Below are the band gap and ionisation energy of 7 sheets that contain germanium. All values were calculated with LAK, using VASP. The structures used here are those relaxed with PBEsol.

```
crystal    band gap (eV)  ionisation energy (eV)
GeSnS4               1.6                   6.921
GeSnSe2S2            0.9                   6.366
GeSnSe4              0.7                   6.046
GeP                  2.3                   5.992
GeS                  1.7                   4.661
GeSe                 1.1                   4.158
GeTe                 0.4                   3.763
```

In the table, GeP has the largest band gap, at 2.3 eV, and GeTe has the smallest band gap, at 0.4 eV. No clear connection between the band gap and the ionisation energy can be seen here. Of the crystals in the table, 3 contain selenium. Their mean band gap is 0.9 eV, against 1.5 eV for the remaining ones.